For this comparison I took 10 crystals of two elements and calculated their band gap and volume per atom with LDA+U, using VASP 6.6.1. Unlike the other values, the mean atomic mass comes straight from the chemical formula.

| crystal | structure | band gap (eV) | mean atomic mass (u) | volume per atom (Å³) |
|---|---|---|---|---|
| ScIn3 | Cu3Au type | 0.0 | 97.4 | 21.3 |
| GdIn3 | Cu3Au type | 0.0 | 125.4 | 23.3 |
| LuIn3 | Cu3Au type | 0.0 | 129.9 | 22.3 |
| NbO2 | P4_2/mnm | 0.0 | 41.6 | 11.7 |
| LaIn3 | Cu3Au type | 0.0 | 120.8 | 25.3 |
| CdS | wurtzite | 1.0 | 72.2 | 24.1 |
| TiO2 | fluorite | 1.8 | 26.6 | 9.2 |
| MnF2 | rutile | 2.1 | 31.0 | 12.5 |
| VCl2 | CdI2 type | 2.5 | 40.6 | 20.7 |
| TiO2 | P3_121 | 3.8 | 26.6 | 20.2 |

The volume per atom and the mean atomic mass largely move in step: the larger the one, the higher the other, as a rule. The tendency does not hold for LaIn3 compared with LuIn3. Although the volume per atom of LaIn3 is larger (25.3 Å³ against 22.3 Å³), its mean atomic mass, 120.8 u, is lower than the 129.9 u of LuIn3. Splitting the table in two, I get a mean volume per atom of 13.7 Å³ for the 3 crystals that contain oxygen and of 21.4 Å³ for the rest.